Calculated values for crystals that contain nickel, densities of states at the Fermi level

Using r2SCAN in the unnamed code, we computed the densities of states at the Fermi level of 11 crystals that contain nickel. The table summarizes what came out. Before these calculations, all structures had been relaxed with PBE. Note for newcomers: the mean atomic mass column comes from the chemical formula, not from the calculations.

\begin{tabular}{lrrr}
\hline
crystal & structure & mean atomic mass (u) & DOS at the Fermi level (states/eV per atom) \\
\hline
AlNi2As & Pmn2\_1 & 54.8 & 0.33 \\
NiRuGe2 & P2\_1 & 76.3 & 0.13 \\
Mn3NiTe4 & C2/m & 91.7 & 0.24 \\
Ni5Pt & C2/m & 81.4 & 0.83 \\
Al2GaNi2Pt & Cmmm & 72.7 & 0.36 \\
Fe4Ni & C2/m & 56.4 & 0.91 \\
Cd4Ni3 & C2/m & 89.4 & 0.60 \\
Ni3PtSi3Ge & Pm & 66.0 & 0.29 \\
Ni2SiGe & P2\_1/m & 54.5 & 0.25 \\
Cr2NiTe4 & C2/m & 96.2 & 0.46 \\
NiCu5Sn2 & Pmm2 & 76.7 & 0.33 \\
\hline
\end{tabular}

The density of states at the Fermi level spans a range from 0.13 states/eV per atom for NiRuGe2 up to 0.91 states/eV per atom for Fe4Ni. In this table, mean atomic mass and density of states at the Fermi level show no clear relation to each other. Group the rows into the 3 crystals that contain germanium and the rest. The first group has a mean density of states at the Fermi level of 0.22 states/eV per atom, the second a mean of 0.51 states/eV per atom.